The table lists the distance to the site's neighbours and change in volume per atom of 8 bismuth-doped crystals that contain oxygen, calculated with SevenNet-l3i5 in SevenNet 0.13.0.

```
crystal,crystal structure,defect,mean distance to neighbours (Å),change in volume (%)
SiGe3O8,P2,"Bi-doped, cell of 24 atoms",2.176,7.742
SnSiO4,I-4,"Bi-doped, cell of 30 atoms",2.130,7.256
HfGeO4,Cmmm,"Bi-doped, cell of 24 atoms",2.248,6.165
Ru3PbO8,C2/m,"Bi-doped, cell of 24 atoms",2.228,5.618
MnPbO4,Cmmm,"Bi-doped, −1.2% biaxial strain in the (001) plane, cell of 24 atoms",2.145,3.611
Mg6SeSO4,P-3m1,"Bi-doped, cell of 48 atoms",2.753,3.164
MnSnO3,R3c,"Bi-doped, cell of 40 atoms",2.320,2.135
Ta2VO6,P4_2/mnm,"Bi-doped, cell of 36 atoms",2.290,1.449
```

In most cases, a crystal whose distance to the site's neighbours is larger has a smaller change in volume per atom. Bi-doped HfGeO4 and Bi-doped MnPbO4 run against this tendency. Bi-doped HfGeO4 has the larger distance to the site's neighbours, 2.248 Å against 2.145 Å, but its change in volume per atom, 6.165 %, is larger than the 3.611 % of Bi-doped MnPbO4. Likewise, Bi-doped Mg6SeSO4 has a larger distance to the site's neighbours than Bi-doped Ta2VO6 (2.753 Å vs. 2.290 Å) and nevertheless a larger change in volume per atom (3.164 % vs. 1.449 %). Compare Bi-doped SnSiO4 and Bi-doped MnPbO4: distance to the site's neighbours 2.130 Å and 2.145 Å, change in volume per atom 7.256 % and 3.611 %. The first pair is close, the second is not.